### Young's modulus and Grüneisen parameter of crystals of space group P4/mmm

The following table contains Young's modulus and Grüneisen parameter for 10 crystals of space group P4/mmm. The values were calculated with Quantum ESPRESSO 7.5 at the PBEsol level.

```
crystal  Young's modulus (GPa)  Grüneisen parameter at 300 K
LaYS2                   114.69                           1.8
TaAu                    219.17                           2.3
RuOsSi2                 339.10                           2.2
VPd                     279.74                           2.2
La2SbAs                  90.15                           1.6
CaPbS2                   86.77                           1.7
Y2SeS                   106.27                           2.0
Hf3TiN4                 433.03                           1.8
CaCdF4                   95.84                           1.9
Mg4SiPb                  76.39                           1.4
```

Crystals with a larger Grüneisen parameter tend to have a higher Young's modulus as well. This tendency is not followed by TaAu and Hf3TiN4. Although TaAu has the larger Grüneisen parameter (2.3 against 1.8), its Young's modulus is lower (219.17 GPa against 433.03 GPa).